### Crystals that contain arsenic compared by minimum direct gaps

Values of minimum direct gaps were computed with PBE+D3(BJ) in GPAW 26.7.0 for 15 crystals that contain arsenic. They are listed below. The calculations used crystal structures relaxed with PBE. The column of mean atomic mass is derived from the formula of each crystal rather than calculated.

| crystal | mean atomic mass (u) | minimum direct gap (eV) |
|---|---|---|
| Al2Ga3As3P2 (Imm2) | 55 | 1.262 |
| Ga2AsP (Pmn2_1) | 61 | 0.797 |
| ZnGeAsP (I2_12_12_1) | 61 | 0.566 |
| BiSbAs2O10 (P-1) | 46 | 1.146 |
| GaBAs2 (R3m) | 58 | 0.200 |
| BAs (zinc blende) | 43 | 3.420 |
| ZnSiAsP (I2_12_12_1) | 50 | 1.266 |
| Al4SbAsP2 (Cm) | 46 | 0.927 |
| Al5GaAs6 (Pmm2) | 55 | 1.430 |
| GaAlAs2 (P-4m2) | 62 | 0.916 |
| Ga3As2P (Imm2) | 65 | 0.643 |
| CaCd2As2 (P-3m1) | 83 | 0.200 |
| BAsO4 (I-4) | 25 | 4.956 |
| AlInAs2 (P-4m2) | 73 | 0.424 |
| AlAsO4 (P3_121) | 28 | 3.971 |

The mean minimum direct gap is 3.358 eV for the 3 crystals that contain oxygen and 1.004 eV for all other crystals in the table. The mean atomic mass and the minimum direct gap tend to change in opposite directions: crystals with a higher mean atomic mass mostly have a smaller minimum direct gap. This does not hold for Ga3As2P and GaBAs2: Ga3As2P has the higher mean atomic mass of the two, 65 u compared with 58 u, while its minimum direct gap of 0.643 eV is larger than the 0.200 eV of GaBAs2.